The following values of densities were obtained from PBEsol calculations in VASP for 9 crystals of space group Pmmm that contain silicon. The mean atomic mass is not a result of the calculations, but follows directly from the formula.

| crystal | mean atomic mass (u) | density (g/cm³) |
|---|---|---|
| Ni3Pd3Si2 | 68.94 | 9.391 |
| SiGeSn2O8 | 38.84 | 6.136 |
| HfTaV2Si4 | 71.71 | 8.217 |
| Ti2TaRuSi4 | 61.26 | 7.166 |
| HfTaSi2 | 103.90 | 10.682 |
| ZrWSi2 | 82.81 | 8.728 |
| Co3RuSi8 | 41.88 | 5.322 |
| Ti2TaCoSi4 | 55.99 | 6.830 |
| Hf3SiO8 | 57.63 | 9.644 |

Among these crystals, the density of HfTaSi2 is the highest, at 10.682 g/cm³. That of Co3RuSi8 is the lowest, at 5.322 g/cm³. The density broadly follows the mean atomic mass: where the mean atomic mass is higher, the density is mostly higher too.

The tendency does not hold for every pair. For HfTaV2Si4, the mean atomic mass is higher than for Hf3SiO8 (71.71 u and 57.63 u), but the density is lower (8.217 g/cm³ and 9.644 g/cm³). Density is the mean atomic mass divided by the volume per atom. The volume per atom is 14.5 Å³ for HfTaV2Si4 and 9.9 Å³ for Hf3SiO8, so the atoms of HfTaV2Si4, though heavier, are spread over enough room to give it the lower density.